### Maximum gap near the Fermi level and change in volume per atom across point defects in crystals that contain oxygen

Using GPAW with LDA, we computed the maximum gap near the Fermi level and change in volume per atom of 10 point defects in crystals that contain oxygen. The table summarizes the results.

```json
[
  {"crystal": "Sr2TiO4", "crystal structure": "I4/mmm", "defect": "12.5% Se", "max. gap near the Fermi level (eV)": 1.727, "change in volume (%)": 23.428},
  {"crystal": "AlGaIn2O6", "crystal structure": "P-6m2", "defect": "16.7% F", "max. gap near the Fermi level (eV)": 1.109, "change in volume (%)": 5.637},
  {"crystal": "AlInCu2O4", "crystal structure": "P2/m", "defect": "6.25% As", "max. gap near the Fermi level (eV)": 0.397, "change in volume (%)": 2.805},
  {"crystal": "KLaTi2O6", "crystal structure": "P4/mmm", "defect": "16.7% N", "max. gap near the Fermi level (eV)": 1.129, "change in volume (%)": 2.003},
  {"crystal": "TiSiO4", "crystal structure": "Cmmm", "defect": "Ta-doped, cell of 24 atoms", "max. gap near the Fermi level (eV)": 1.171, "change in volume (%)": 1.685},
  {"crystal": "In2O3", "crystal structure": "R-3c", "defect": "Sn-doped, cell of 40 atoms", "max. gap near the Fermi level (eV)": 1.143, "change in volume (%)": 0.578},
  {"crystal": "ZrO2", "crystal structure": "Ccce", "defect": "25% F, +1.5% biaxial strain in the (110) plane", "max. gap near the Fermi level (eV)": 3.680, "change in volume (%)": 0.204},
  {"crystal": "KNbO3", "crystal structure": "Pm", "defect": "Re-doped, +2.25% biaxial strain in the (001) plane, cell of 30 atoms", "max. gap near the Fermi level (eV)": 1.269, "change in volume (%)": -0.270},
  {"crystal": "BaZrO3", "crystal structure": "cubic perovskite", "defect": "14.3% Nb", "max. gap near the Fermi level (eV)": 2.962, "change in volume (%)": -1.097},
  {"crystal": "SiO2", "crystal structure": "P4_12_12", "defect": "25% B", "max. gap near the Fermi level (eV)": 5.600, "change in volume (%)": -12.274}
]
```

Of all entries, SiO2 with 25% B has the largest maximum gap near the Fermi level, at 5.600 eV, and AlInCu2O4 with 6.25% As the smallest, at 0.397 eV. As the maximum gap near the Fermi level rises, the change in volume per atom mostly drops, though not in every case.

Compare Sr2TiO4 with 12.5% Se and KLaTi2O6 with 16.7% N: Sr2TiO4 with 12.5% Se has the larger maximum gap near the Fermi level, 1.727 eV against 1.129 eV, yet its change in volume per atom of 23.428 % is larger than the 2.003 % found for KLaTi2O6 with 16.7% N. Taken as a group, the 3 crystals that contain indium have a mean maximum gap near the Fermi level of 0.883 eV, while the others have one of 2.505 eV.